# Outward shift of the neighbours, density of states near the Fermi level and maximum shift of a host atom for a set of tin vacancies

The table below lists the outward shift of the neighbours, density of states near the Fermi level and maximum shift of a host atom of 14 tin vacancies. All values were calculated with r2SCAN in VASP.

```json
[
  {"crystal": "Zr6AlSn", "crystal structure": "Pm-3", "defect": "Sn vacancy, cell of 31 atoms", "mean outward shift of neighbours (Å)": 0.0, "DOS within 0.4 eV of the Fermi level (states/eV per atom)": 1.153, "max. shift of a host atom (Å)": 0.02},
  {"crystal": "Zr3Sn", "crystal structure": "Pm-3n", "defect": "Sn vacancy, cell of 31 atoms", "mean outward shift of neighbours (Å)": 0.0, "DOS within 0.4 eV of the Fermi level (states/eV per atom)": 1.227, "max. shift of a host atom (Å)": 0.02},
  {"crystal": "MnAuSn", "crystal structure": "half-Heusler", "defect": "Sn vacancy, cell of 23 atoms", "mean outward shift of neighbours (Å)": 0.0, "DOS within 0.4 eV of the Fermi level (states/eV per atom)": 0.310, "max. shift of a host atom (Å)": 0.04},
  {"crystal": "GaSnTe2", "crystal structure": "P4/mmm", "defect": "Sn vacancy, cell of 31 atoms", "mean outward shift of neighbours (Å)": 0.0, "DOS within 0.4 eV of the Fermi level (states/eV per atom)": 0.464, "max. shift of a host atom (Å)": 0.06},
  {"crystal": "Al3Ni4Sn", "crystal structure": "Im-3m", "defect": "Sn vacancy, cell of 31 atoms", "mean outward shift of neighbours (Å)": -0.1, "DOS within 0.4 eV of the Fermi level (states/eV per atom)": 0.445, "max. shift of a host atom (Å)": 0.07},
  {"crystal": "PtSn", "crystal structure": "NiAs type", "defect": "Sn vacancy, cell of 31 atoms", "mean outward shift of neighbours (Å)": 0.1, "DOS within 0.4 eV of the Fermi level (states/eV per atom)": 0.368, "max. shift of a host atom (Å)": 0.08},
  {"crystal": "Ag12Sn3Sb", "crystal structure": "Pmm2", "defect": "Sn vacancy (site 1 of 3), cell of 31 atoms", "mean outward shift of neighbours (Å)": -0.1, "DOS within 0.4 eV of the Fermi level (states/eV per atom)": 0.274, "max. shift of a host atom (Å)": 0.09},
  {"crystal": "Li5Sn2", "crystal structure": "R-3m", "defect": "Sn vacancy, cell of 27 atoms", "mean outward shift of neighbours (Å)": 0.1, "DOS within 0.4 eV of the Fermi level (states/eV per atom)": 0.212, "max. shift of a host atom (Å)": 0.24},
  {"crystal": "MgCu4Sn", "crystal structure": "F-43m", "defect": "Sn vacancy, cell of 23 atoms", "mean outward shift of neighbours (Å)": 0.0, "DOS within 0.4 eV of the Fermi level (states/eV per atom)": 0.313, "max. shift of a host atom (Å)": 0.29},
  {"crystal": "Si3Ge2Sn3C4", "crystal structure": "Cm", "defect": "Sn vacancy (next to 4 C), cell of 35 atoms", "mean outward shift of neighbours (Å)": 0.3, "DOS within 0.4 eV of the Fermi level (states/eV per atom)": 0.255, "max. shift of a host atom (Å)": 0.35},
  {"crystal": "Ge5Sn", "crystal structure": "P3m1", "defect": "Sn vacancy, cell of 23 atoms", "mean outward shift of neighbours (Å)": -0.3, "DOS within 0.4 eV of the Fermi level (states/eV per atom)": 0.218, "max. shift of a host atom (Å)": 0.45},
  {"crystal": "Ge2Sn5C3", "crystal structure": "P3m1", "defect": "Sn vacancy (site 1 of 5), cell of 29 atoms", "mean outward shift of neighbours (Å)": 0.4, "DOS within 0.4 eV of the Fermi level (states/eV per atom)": 0.253, "max. shift of a host atom (Å)": 0.48},
  {"crystal": "GeSn", "crystal structure": "P-3m1", "defect": "Sn vacancy (next to 4 Ge), cell of 31 atoms", "mean outward shift of neighbours (Å)": -0.2, "DOS within 0.4 eV of the Fermi level (states/eV per atom)": 0.159, "max. shift of a host atom (Å)": 0.48},
  {"crystal": "Si2Sn", "crystal structure": "P3m1", "defect": "Sn vacancy (site 1 of 4), cell of 35 atoms", "mean outward shift of neighbours (Å)": -0.7, "DOS within 0.4 eV of the Fermi level (states/eV per atom)": 0.202, "max. shift of a host atom (Å)": 0.78}
]
```

At 1.227 states/eV per atom, the Sn vacancy in Zr3Sn tops the table in density of states near the Fermi level, while the Sn vacancy in GeSn sits at the bottom with 0.159 states/eV per atom. Crystals with a larger maximum shift of a host atom tend to have a lower density of states near the Fermi level, though the trend has exceptions. Compare the Sn vacancy in Al3Ni4Sn with the Sn vacancy in MnAuSn. The maximum shift of a host atom is 0.07 Å for the Sn vacancy in Al3Ni4Sn and 0.04 Å for the Sn vacancy in MnAuSn, so the Sn vacancy in Al3Ni4Sn has the larger maximum shift of a host atom. Even so, its density of states near the Fermi level is higher: 0.445 states/eV per atom against 0.310 states/eV per atom. There is also an exception in the Sn vacancy in MgCu4Sn relative to the Sn vacancy in Ag12Sn3Sb. Its maximum shift of a host atom of 0.29 Å is larger than the 0.09 Å of the Sn vacancy in Ag12Sn3Sb, but its density of states near the Fermi level of 0.313 states/eV per atom is higher than the Sn vacancy in Ag12Sn3Sb's 0.274 states/eV per atom.